For 16 crystals that contain arsenic, the elastic constant C33, estimated Vickers hardness and lattice thermal conductivity at 300 K were calculated with PBEsol using the unnamed plane-wave code and are given below. These results do not indicate whether every crystal listed can be made, and some of the crystals exist only on paper.

| crystal | structure | C33 (GPa) | estimated Vickers hardness (GPa) | lattice thermal conductivity at 300 K (W/(m K)) |
|---|---|---|---|---|
| In4SbAs2P | R3m | 100 | 3.7 | 10 |
| Ga2In4As3P3 | P3m1 | 124 | 4.8 | 15 |
| Al6SbAs4P | P3m1 | 144 | 5.5 | 27 |
| In7Sb2As4P | R3m | 96 | 3.5 | 8 |
| AlIn4As5 | R3m | 109 | 4.2 | 15 |
| Ga5SbAsP3 | R3m | 147 | 6.2 | 18 |
| In2AsP | P3m1 | 116 | 4.3 | 30 |
| B3SbAsP | P3m1 | 326 | 17.3 | 162 |
| Al2GaIn2As5 | R3m | 126 | 5.1 | 15 |
| Al6SbAs3P2 | P3m1 | 148 | 5.7 | 24 |
| In7Sb6As | R3m | 82 | 3.2 | 8 |
| Ga7Sb6As | R3m | 108 | 4.8 | 18 |
| In5Sb4As | R3m | 83 | 3.2 | 9 |
| GaIn6As7 | R3m | 107 | 4.1 | 14 |
| Ga7Sb3As4 | R3m | 122 | 5.2 | 16 |
| AlGa2In2As5 | R3m | 124 | 5.0 | 15 |

A general tendency is observed for the estimated Vickers hardness and the lattice thermal conductivity at 300 K to rise together. An exception is formed by Ga7Sb3As4 and In2AsP: Ga7Sb3As4 has the higher estimated Vickers hardness (5.2 GPa against 4.3 GPa), yet its lattice thermal conductivity at 300 K is lower (16 W/(m K) against 30 W/(m K)).